Using the unnamed code at the PBE level, we have calculated the change in volume per atom, distance to the site's neighbours and substitution energy of 10 gallium-doped crystals. The results are collected in the table below.

| crystal | crystal structure | defect | change in volume (%) | mean distance to neighbours (Å) | substitution energy (eV) |
|---|---|---|---|---|---|
| Si3GeO8 | P2/m | Ga-doped, cell of 48 atoms | 1.8 | 1.948 | 4.009 |
| MoSiC2 | P6_3mc | Ga-doped, cell of 32 atoms | 1.2 | 2.037 | 1.146 |
| NiPtSiGe | Pm | Ga-doped, cell of 32 atoms | 1.0 | 2.710 | 2.333 |
| WSi2 | P6_222 | Ga-doped, cell of 27 atoms | 0.7 | 2.663 | 0.158 |
| SnPb2TeSe2 | Immm | Ga-doped, cell of 30 atoms | 0.2 | 3.100 | 0.346 |
| SrTiO3 | cubic perovskite | Ga-doped, cell of 40 atoms | 0.2 | 2.000 | 5.680 |
| Al4Cu3 | C2/m | Ga-doped, cell of 35 atoms | 0.2 | 2.745 | 0.186 |
| PtIr7 | C2/m | Ga-doped, cell of 32 atoms | -0.2 | 2.741 | -0.793 |
| PdPtSiGe | P2_1/m | Ga-doped, cell of 32 atoms | -0.3 | 2.707 | -0.548 |
| In2CS | R3m | Ga-doped, cell of 52 atoms | -0.8 | 1.965 | -0.504 |

A larger change in volume per atom is, for the most part, accompanied by a higher substitution energy. Ga-doped MoSiC2 and Ga-doped SrTiO3 run counter to this tendency. The change in volume per atom of Ga-doped MoSiC2 (1.2 %) exceeds that of Ga-doped SrTiO3 (0.2 %), whereas the substitution energy of Ga-doped MoSiC2 (1.146 eV) is lower than that of Ga-doped SrTiO3 (5.680 eV). The largest change in volume per atom in the table belongs to Ga-doped Si3GeO8 (1.8 %), and the smallest to Ga-doped In2CS (-0.8 %). All defects are treated as neutral, and their energies refer to atoms exchanged with the pure elements.